Calculated distance to the site's neighbours, maximum atomic spin moment and maximum gap near the Fermi level of point defects in crystals that contain magnesium

The table below lists the distance to the site's neighbours, maximum atomic spin moment and maximum gap near the Fermi level of 10 point defects in crystals that contain magnesium, as calculated with r2SCAN in GPAW 26.7.0.

```
crystal       crystal structure                      defect  mean distance to neighbours (Å)  max. spin moment of an atom (μB)  max. gap near the Fermi level (eV)
MgCd2Te2Se                 P3m1  Bi-doped, cell of 24 atoms                           2.8395                             0.226                                 0.3
Mg2CdSe2S                Cmc2_1                      25% As                           2.6243                             0.267                                 1.4
MgScSe2I                  I-4m2  Zr-doped, cell of 25 atoms                           2.6030                             0.521                                 1.8
Mg2VBr6                   P-31m                    16.7% Se                           2.5533                             2.195                                 0.9
Y4MgZnS8                  F-43m                     12.5% P                           2.3448                             0.273                                 0.6
MgAlInO4                   Imma  Hg-doped, cell of 28 atoms                           2.2499                             0.174                                 2.1
MgZnGeO4                   Imma  Cu-doped, cell of 28 atoms                           2.0858                             0.692                                 0.8
Mg4Si2GeSnN8                 P1  Sb-doped, cell of 32 atoms                           2.0735                             0.136                                 2.1
MgSiO3                      R3c   F-doped, cell of 40 atoms                           2.0631                             0.358                                 3.7
KMgF3          cubic perovskite                      25% Cu                           2.0233                             0.800                                 4.8
```

Looking at the distance to the site's neighbours column, Bi-doped MgCd2Te2Se stands at the top with 2.8395 Å, whereas KMgF3 with 25% Cu, at 2.0233 Å, has the smallest distance to the site's neighbours of the table. For most pairs of crystals in the table, the one whose distance to the site's neighbours is larger has the smaller maximum gap near the Fermi level. The comparison between Mg2CdSe2S with 25% As and Y4MgZnS8 with 12.5% P departs from this pattern, since Mg2CdSe2S with 25% As has the larger distance to the site's neighbours, 2.6243 Å against 2.3448 Å, while its maximum gap near the Fermi level is larger, 1.4 eV against 0.6 eV. The comparison of Zr-doped MgScSe2I with Cu-doped MgZnGeO4 gives another exception. Although the distance to the site's neighbours of Zr-doped MgScSe2I is larger at 2.6030 Å, against 2.0858 Å for Cu-doped MgZnGeO4, its maximum gap near the Fermi level of 1.8 eV is larger than the 0.8 eV found for Cu-doped MgZnGeO4. For the 3 entries that contain selenium, the distance to the site's neighbours averages 2.6889 Å, compared with 2.1991 Å for all other entries. The crystals Cu-doped MgZnGeO4 and F-doped MgSiO3 have nearly the same distance to the site's neighbours (2.0858 Å and 2.0631 Å) but clearly different values of maximum gap near the Fermi level, 0.8 eV and 3.7 eV respectively.